**Aluminium-doped crystals compared by distance to the site's neighbours and change in volume per atom**

The table lists the distance to the site's neighbours and change in volume per atom of 8 aluminium-doped crystals, calculated with MACE-MPA-0 in MACE.

| crystal | crystal structure | defect | mean distance to neighbours (Å) | change in volume (%) |
|---|---|---|---|---|
| Si2SnO6 | C2 | Al-doped, cell of 36 atoms | 1.7653 | -1.8 |
| BeCdGe2As4 | I-4 | Al-doped, cell of 40 atoms | 2.4827 | -1.1 |
| Zr2InC | P6_3/mmc | Al-doped, cell of 32 atoms | 3.2381 | -0.9 |
| VMo4Si2Ge | I4/mcm | Al-doped, cell of 32 atoms | 2.6243 | 0.1 |
| SiC | P6_3mc | Al-doped, cell of 48 atoms | 1.9840 | 0.6 |
| Si9Ge | Cm | Al-doped, cell of 30 atoms | 2.4553 | 1.1 |
| Si4GeSn | P3m1 | Al-doped, cell of 24 atoms | 2.4757 | 1.2 |
| Si5GeN8 | Pm | Al-doped, cell of 28 atoms | 1.8325 | 1.4 |

The change in volume per atom ranges from -1.8 % for Al-doped Si2SnO6 to 1.4 % for Al-doped Si5GeN8. There is no evident relation between distance to the site's neighbours and change in volume per atom in these data. For Al-doped BeCdGe2As4 and Al-doped Si9Ge, the distance to the site's neighbours is close (2.4827 Å, 2.4553 Å), while the change in volume per atom is not (-1.1 %, 1.1 %). Averaged over the 5 crystals that contain germanium, the change in volume per atom is 0.5 %. The remaining crystals average -0.7 %.